Calculated minimum direct gaps for 15 crystals of four elements (r2SCAN, GPAW). Unlike the other columns, the mean atomic mass follows from the formula alone.

```
crystal     structure  mean atomic mass (u)  minimum direct gap (eV)
Hg2PbTe2Se       Imm2                   157                     0.74
Ba2LuTaO6      P4/mmm                    73                     0.57
Ag2GePbO4        Ama2                    70                     1.91
TaInAg2O5        P4mm                    66                     0.40
Mg3CdTe2S2       Cmm2                    63                     1.91
La2MgWO6          R-3                    58                     0.46
K2ScAuCl6       Fm-3m                    53                     2.78
Y4MgZnS8        F-43m                    50                     1.61
MgZnCdO3       Cmc2_1                    42                     1.44
ZrHfTi2O8        Imm2                    41                     2.91
Al2In3BN6        P3m1                    41                     0.95
Rb2NaAlF6       Fm-3m                    33                     8.19
Si3Ge2SnN8         C2                    33                     3.05
MgAlInO4         Imma                    33                     3.39
KNa2CuO2         I4mm                    30                     2.35
```

In crystals whose mean atomic mass is higher, the minimum direct gap is mostly smaller. The trend fails for Ag2GePbO4 and Al2In3BN6. Although the mean atomic mass of Ag2GePbO4 is higher (70 u, against 41 u), its minimum direct gap is larger, at 1.91 eV against 0.95 eV. The largest minimum direct gap in the table is that of Rb2NaAlF6 (8.19 eV), the smallest that of TaInAg2O5 (0.40 eV). The 3 crystals that contain aluminium have a mean minimum direct gap of 4.18 eV, the others one of 1.68 eV.